Calculated ionisation energy and minimum direct gap of films that contain cadmium

This page collects ionisation energy and minimum direct gap for 8 films that contain cadmium. All values come from PBEsol calculations in Quantum ESPRESSO.

| crystal | crystal structure | film | ionisation energy (eV) | minimum direct gap (eV) |
|---|---|---|---|---|
| Cd4HgTe5(11-20) | R3m | 6.9 Å | 5.178 | 1.296 |
| CdTe(110) | zinc blende | 18.4 Å | 5.209 | 1.085 |
| Cd3Te2Se(110) | – | 14 Å, Se at the surface | 5.347 | 0.984 |
| MgZn3CdSe5(100) | Imm2 | 6.1 Å | 5.588 | 1.660 |
| HgCdSe2(11-20) | P3m1 | 6.5 Å | 5.670 | 1.360 |
| CdS(10-10) | NiAs type | 9.9 Å | 5.704 | 0.667 |
| CdO(11-20) | wurtzite | 7.2 Å | 5.985 | 0.735 |
| MgZnCd2S4(010) | Cm | 6.0 Å | 6.181 | 2.425 |

The table places MgZnCd2S4(010) at one end of the minimum direct gap range, with 2.425 eV, and CdS(10-10) at the other, with 0.667 eV. Sorting by minimum direct gap does not bring the ionisation energy values into any clear order.